The table below lists the density of states near the Fermi level, change in volume per atom and distance to the site's neighbours of 12 point defects in crystals that contain rhenium. All values were calculated with PBEsol in VASP.

| crystal | crystal structure | defect | DOS within 0.4 eV of the Fermi level (states/eV per atom) | change in volume (%) | mean distance to neighbours (Å) |
|---|---|---|---|---|---|
| ReW | Cmmm | 25% Mn | 0.84 | -2.914 | 2.68 |
| AlRe3 | Cmcm | C-doped, cell of 24 atoms | 0.66 | -3.757 | 2.53 |
| ReWO6 | P4/mmm | 4.17% Cl | 0.22 | 0.183 | 2.38 |
| RuRe | P3m1 | 6.67% Pt | 0.76 | 0.300 | 2.71 |
| Re2WO9 | P4/mmm | 5.56% N | 0.17 | 0.617 | 1.86 |
| ReW2O9 | P-3m1 | 25% Ta | 0.11 | 1.297 | 1.96 |
| Sr2TiReO6 | Fm-3m | La-doped, cell of 40 atoms | 0.37 | 0.093 | 2.74 |
| ReMoO6 | P4mm | V-doped, cell of 32 atoms | 0.16 | -0.664 | 1.89 |
| ReO3 | ReO3 type | W-doped, cell of 32 atoms | 0.24 | 0.337 | 1.90 |
| ReTe2 | Pa-3 | 6.25% Bi | 1.01 | 0.692 | 2.83 |
| CsGaRe2O6 | P4/mmm | 16.7% N | 0.47 | 0.181 | 1.90 |
| ReMoTe2S2 | Imm2 | 12.5% As | 0.35 | -0.776 | 2.63 |

Crystals with a larger distance to the site's neighbours tend to have a higher density of states near the Fermi level as well. ReWO6 with 4.17% Cl and CsGaRe2O6 with 16.7% N go against this tendency: ReWO6 with 4.17% Cl has the larger distance to the site's neighbours (2.38 Å against 1.90 Å), yet its density of states near the Fermi level is lower, 0.22 states/eV per atom against 0.47 states/eV per atom. RuRe with 6.67% Pt and La-doped Sr2TiReO6 sit almost level in distance to the site's neighbours (2.71 Å and 2.74 Å), while their density of states near the Fermi level values, 0.76 states/eV per atom and 0.37 states/eV per atom, are well apart.